For 10 crystals of space group P2_1/c I computed the density, minimum direct gap and mean nearest-neighbour distance with HSE06+D3 in VASP, and the results are collected in the table below.

```
crystal  density (g/cm³)  minimum direct gap (eV)  mean nearest-neighbour distance (Å)
SiTe2                4.5                      2.0                                2.507
GeS2                 3.0                      3.9                                2.214
H2C4SN               1.6                      3.9                                1.263
H3CF                 1.2                      9.0                                1.151
AuCl3                4.4                      2.7                                2.267
SiS2                 2.1                      4.5                                2.123
HgH6C2               3.8                      5.4                                1.204
CdH6C2               2.4                      5.1                                1.208
ZnH6C2               1.8                      5.7                                1.187
H7C11N               1.4                      2.9                                1.156
```

The mean nearest-neighbour distance and the minimum direct gap broadly run against each other here: where the first is larger, the second is usually smaller. This does not hold for SiS2 and H7C11N: the mean nearest-neighbour distance of SiS2 is larger (2.123 Å compared with 1.156 Å), but its minimum direct gap is larger, 4.5 eV against 2.9 eV. The series ZnH6C2 5.7 eV, CdH6C2 5.1 eV, HgH6C2 5.4 eV changes only one element, moving down a group, but the minimum direct gap does not follow a single direction.